### Computed elastic constant C33, elastic constant C11 and density for a set of crystals of space group R-3

For 11 crystals of space group R-3, the elastic constant C33, elastic constant C11 and density were calculated with SevenNet-0 using SevenNet. The results are given in the table below.

```
crystal    C33 (GPa)  C11 (GPa)  density (g/cm³)
RbAuC2N2          25      10.37             3.35
CuSbC2O6          91     116.25             4.54
La3LuO6          139     190.84             6.61
CaSnO3           168     214.98             4.96
Li2NbVO6         198     232.82             4.09
MnNiO3           219     234.06             5.40
AlAgGe2O6         78     242.09             4.78
MgHfO3           212     263.26             7.11
CaAl2SnO6        157     278.82             4.03
NbCo10Mo         282     280.73             9.22
ZnGeO3           224     313.14             5.97
```

A tendency was seen for the elastic constant C33 to be higher in crystals with a higher elastic constant C11. For AlAgGe2O6 and CaSnO3, the relation was reversed: AlAgGe2O6 had the higher elastic constant C11 (242.09 GPa, compared with 214.98 GPa), yet its elastic constant C33 (78 GPa) was lower than that of CaSnO3 (168 GPa). Although the elastic constant C11 of CaAl2SnO6 (278.82 GPa) was close to that of NbCo10Mo (280.73 GPa), the elastic constant C33 differed markedly, at 157 GPa against 282 GPa.